GPAW calculations with r2SCAN provided the density, mean nearest-neighbour distance and Young's modulus of the 10 crystals with the rock-salt structure in the table.

```
crystal,density (g/cm³),mean nearest-neighbour distance (Å),Young's modulus (GPa)
CsBr,3.6,3.660,14
YSb,5.9,3.102,100
NaBr,3.2,2.977,34
ZnTe,6.8,2.862,71
CuBr,6.2,2.683,40
PtSe,12.6,2.626,104
TaSi,10.2,2.568,207
BeSe,4.9,2.460,167
InN,8.5,2.327,276
HfC,12.6,2.324,471
```

Of the crystals listed, HfC has the highest Young's modulus (471 GPa) and CsBr the lowest (14 GPa). Crystals with a higher Young's modulus generally have a smaller mean nearest-neighbour distance. YSb and CuBr are one exception. YSb has the higher Young's modulus of the two, 100 GPa compared with 40 GPa, while its mean nearest-neighbour distance, 3.102 Å, is larger than that of CuBr, 2.683 Å. The 3 crystals that contain bromine have a mean Young's modulus of 29 GPa, the others a mean of 199 GPa.